Crystals that contain gold: mean nearest-neighbour distance and density

For 9 crystals that contain gold, the mean nearest-neighbour distance and density were calculated with PBEsol in VASP and collected in the table below.

```
crystal	structure	mean nearest-neighbour distance (Å)	density (g/cm³)
AgAu3	Pmmn	2.8564	17.2
Ti2CuAuSi4	P-4m2	2.5704	6.9
AuSb4	Ccce	2.8114	8.7
InAu	Pm	2.7868	12.3
CuAuBi	P4/nmm	2.6997	13.4
Ca2AgAu3Si2S8	P2	2.2772	5.2
V2AuBiO6	Pmm2	1.9181	7.8
Au3Bi	Pmmn	2.8717	16.4
InCuAu2	I4/mmm	2.8248	14.3
```

Of the crystals listed, Au3Bi had the largest mean nearest-neighbour distance, 2.8717 Å, and V2AuBiO6 had the smallest mean nearest-neighbour distance, 1.9181 Å. The crystals with the higher density generally also had the larger mean nearest-neighbour distance. Not every crystal followed this tendency. CuAuBi, with a density of 13.4 g/cm³, had a higher density than AuSb4 (8.7 g/cm³), yet its mean nearest-neighbour distance of 2.6997 Å was smaller than the 2.8114 Å of AuSb4.